## Ionisation energy, minimum direct gap and electron affinity computed for a set of films with (100) faces

This table collects calculated ionisation energy, minimum direct gap and electron affinity for 13 films with (100) faces, obtained with HSE06@PBE in GPAW 26.7.0. Before these calculations, the structures were relaxed with PBEsol.

```
crystal,crystal structure,film,ionisation energy (eV),minimum direct gap (eV),electron affinity (eV)
BaIF(100),P4/nmm,11.5 Å,5.8,4.52,1.25
ZnSiN2(100),Pna2_1,10.5 Å,6.6,3.49,3.08
SiO2(100),rutile,14.7 Å,9.9,6.68,3.26
TaNO(100),C2/m,12.4 Å,7.7,3.94,4.04
Mg3Se2S(100),I-4m2,6.2 Å,6.5,3.71,2.96
HfSiO4(100),Pmn2_1,6.0 Å,8.4,5.82,2.62
K2MgCl4(100),I4/mmm,9.8 Å,7.3,6.25,1.42
BaTa2O6(100),Pbam,9.1 Å,7.0,5.32,2.36
LiGaSeS(100),Pmn2_1,3.9 Å,6.7,3.56,3.27
CaCdF4(100),C2/m,12.5 Å,9.7,6.49,3.21
GaIn2P3(100),Imm2,4.0 Å,5.9,2.56,3.39
Al2GaP3(100),Imm2,7.7 Å,6.1,2.38,4.03
BaHCl(100),–,"9 Å, Ba at the surface",5.6,4.70,0.95
```

The largest minimum direct gap in the table belongs to SiO2(100), at 6.68 eV, and the smallest to Al2GaP3(100), at 2.38 eV. The ionisation energy and the minimum direct gap tend to rise together across the table. Compared with BaHCl(100), ZnSiN2(100) goes against the tendency. Its ionisation energy is higher (6.6 eV against 5.6 eV), but its minimum direct gap is smaller (3.49 eV against 4.70 eV). A similar exception appears for LiGaSeS(100) relative to BaIF(100). Its ionisation energy is higher (6.7 eV against 5.8 eV), while its minimum direct gap is smaller (3.56 eV against 4.52 eV). The ionisation energy is almost equal for BaIF(100) and GaIn2P3(100), at 5.8 eV and 5.9 eV. Their minimum direct gaps differ clearly, at 4.52 eV and 2.56 eV.